**Table of Young's modulus, Debye temperature and Poisson's ratio for crystals that contain selenium**

9 crystals that contain selenium were calculated with PET-OMat-S in UPET. The table gives their Young's modulus, Debye temperature and Poisson's ratio. The mean atomic mass is not a calculated result. It follows from the formula.

```
crystal        structure  Young's modulus (GPa)  elastic Debye temperature (K)  Poisson's ratio  mean atomic mass (u)
Ru4Te5Se3             R3                  184.9                         354.76           0.2449                 106.6
Zr2TeSe             Amm2                  143.5                         330.11           0.2505                  97.3
Zn4Be2TeSe3S2         Cm                   82.0                         316.10           0.2719                  59.0
LiAlCo4Se8         F-43m                   70.3                         270.69           0.3360                  64.4
Mg3Zn3Se4S2       Pmn2_1                   57.4                         278.57           0.3195                  54.1
InCuSe2            I-42d                   54.4                         218.90           0.3315                  84.1
Ba4Se3S            Pm-3m                   54.0                         214.46           0.2544                 102.3
Y2CdSe4           spinel                   47.7                         206.44           0.3450                  86.6
Cd4SeS3            P-43m                   46.7                         211.95           0.3458                  78.1
```

Where the Young's modulus is higher, the Debye temperature is usually higher too. LiAlCo4Se8 and Mg3Zn3Se4S2 go against this: LiAlCo4Se8 has the higher Young's modulus (70.3 GPa against 57.4 GPa), yet its Debye temperature is lower, 270.69 K against 278.57 K. For the remaining entries the mean Debye temperature is 233.50 K, against 333.66 K for the 3 that contain tellurium. The Debye temperature is highest for Ru4Te5Se3 at 354.76 K and lowest for Y2CdSe4 at 206.44 K.